## Crystals that contain magnesium: calculated electronic permittivity, static permittivity, effective electron mass and minimum optical phonon frequency

The table below lists the electronic permittivity, static permittivity, effective electron mass and minimum optical phonon frequency of 8 crystals that contain magnesium, which I calculated with PBEsol in Quantum ESPRESSO 7.5.

\begin{tabular}{lrrrr}
\hline
crystal & electronic relative permittivity & static relative permittivity & electron mass (mₑ) & min. optical phonon at Γ (cm⁻¹) \\
\hline
MgZnO2 (I4\_1/amd) & 4.2 & 16 & 0.27 & 157.0 \\
CaMg2As2 (P-3m1) & 9.2 & 16 & 0.37 & 110.4 \\
MgV2O6 (C2/m) & 4.1 & 12 & 2.72 & 91.8 \\
MgCu2SiS4 (I-42m) & 7.0 & 9 & 0.23 & 82.0 \\
MgSe2 (Pa-3) & 7.9 & 11 & 0.61 & 70.6 \\
MgTa2O6 (P4\_2/mnm) & 5.1 & 30 & 1.66 & 39.2 \\
MgCd2S3 (P3m1) & 5.5 & 9 & 0.16 & 38.2 \\
CaMgAsI (Pmm2) & 5.5 & 10 & 0.20 & 32.8 \\
\hline
\end{tabular}

- Crystals with a larger effective electron mass tend to have a higher static permittivity as well, though not in every case.
- One exception is MgSe2: its effective electron mass is larger than that of MgZnO2 (0.61 mₑ against 0.27 mₑ), yet its static permittivity is lower (11 against 16).
- I find the largest effective electron mass for MgV2O6, 2.72 mₑ, and the smallest effective electron mass for MgCd2S3, 0.16 mₑ.